For 7 crystals of space group P-62m that contain palladium, the minimum optical phonon frequency and phonon-limited resistivity at 300 K given here were calculated with PBEsol, using the unnamed plane-wave code.

| crystal | min. optical phonon at Γ (cm⁻¹) | resistivity from phonons at 300 K (μΩ cm) |
|---|---|---|
| Al2Pd | 29.69 | 24 |
| ScPdSi | 89.69 | 35 |
| Zr3Al3PdIr2 | 112.73 | 53 |
| Pd2Si | 49.20 | 20 |
| Zr3Al3Ag2Pd | 114.06 | 62 |
| Pd5Mo | 111.50 | 46 |
| Zr3Al3Cu2Pd | 131.77 | 52 |

The minimum optical phonon frequency ranges from 29.69 cm⁻¹ for Al2Pd to 131.77 cm⁻¹ for Zr3Al3Cu2Pd. The phonon-limited resistivity at 300 K and the minimum optical phonon frequency tend to rise together: a higher phonon-limited resistivity at 300 K usually comes with a higher minimum optical phonon frequency. For Al2Pd (phonon-limited resistivity at 300 K 24 μΩ cm, minimum optical phonon frequency 29.69 cm⁻¹) and Pd2Si (phonon-limited resistivity at 300 K 20 μΩ cm, minimum optical phonon frequency 49.20 cm⁻¹), the tendency fails: the higher phonon-limited resistivity at 300 K belongs to Al2Pd, yet its minimum optical phonon frequency is lower. Among the 3 crystals that contain zirconium, the minimum optical phonon frequency averages 119.52 cm⁻¹, while the others average 70.02 cm⁻¹.